This table gives the maximum shift of a host atom and defect formation energy of 8 aluminium interstitials. All values were calculated with PBEsol using VASP 6.6.1.

| crystal | crystal structure | defect | max. shift of a host atom (Å) | defect formation energy (eV) |
|---|---|---|---|---|
| AlN | wurtzite | Al interstitial, cell of 37 atoms | 1.85 | 9.7 |
| AlIn5N6 | P3m1 | Al interstitial, cell of 37 atoms | 0.61 | 2.3 |
| SrAl2Si2 | P-3m1 | Al interstitial, cell of 31 atoms | 0.16 | 0.8 |
| AlInAs2 | P-4m2 | Al interstitial, +2.4% biaxial strain in the (001) plane, cell of 33 atoms | 0.12 | 2.7 |
| Al2PN | R3m | Al interstitial, cell of 29 atoms | 0.70 | 1.8 |
| VAlC2 | R3m | Al interstitial, cell of 29 atoms | 0.21 | 0.3 |
| Al6GaSb7 | I-4m2 | Al interstitial, cell of 29 atoms | 0.08 | 1.9 |
| AlSb | zinc blende | Al interstitial, cell of 55 atoms | 0.08 | 2.2 |

For these crystals, knowing the maximum shift of a host atom says little about the defect formation energy. Averaged over the 3 crystals that contain nitrogen, the maximum shift of a host atom is 1.05 Å. For the remaining crystals, the mean is 0.13 Å. The defects are neutral, and their energies are for atoms exchanged with the pure elements.